### A table of density, effective electron mass, band gap and lattice parameter a for crystals of space group R-3c

Consider the 10 crystals of space group R-3c in the table below, whose density, effective electron mass, band gap and lattice parameter a have been obtained from LDA calculations run in CP2K. It is usual for band gaps calculated with LDA to fall below the measured values.

| crystal | density (g/cm³) | electron mass (mₑ) | band gap (eV) | a (Å) |
|---|---|---|---|---|
| NaNO3 | 2.483 | 2.5 | 3.0 | 5.016 |
| ScBS3 | 2.780 | 0.7 | 1.1 | 5.877 |
| MgCO3 | 3.076 | 1.1 | 5.1 | 4.628 |
| ScBO3 | 3.567 | 1.3 | 4.3 | 4.720 |
| Al2O3 | 4.077 | 0.4 | 6.4 | 4.726 |
| ScBSe3 | 4.578 | 0.7 | 0.7 | 6.213 |
| ZnCO3 | 4.613 | 0.7 | 3.7 | 4.622 |
| CdCO3 | 5.142 | 0.6 | 2.8 | 4.934 |
| InBO3 | 5.594 | 0.5 | 2.9 | 4.830 |
| YGaO3 | 6.424 | 0.6 | 4.2 | 5.397 |

As a rule, though not without exceptions, a larger band gap goes together with a smaller lattice parameter a in this table. A case that runs against it is Al2O3, whose band gap of 6.4 eV exceeds the 3.7 eV of ZnCO3, while its lattice parameter a of 4.726 Å is larger than the value for ZnCO3, 4.622 Å. The lattice parameter a ranges from 4.622 Å for ZnCO3 up to 6.213 Å for ScBSe3. Taking the 3 crystals that contain scandium as one group, we find a mean lattice parameter a of 5.603 Å, and for all other crystals 4.879 Å.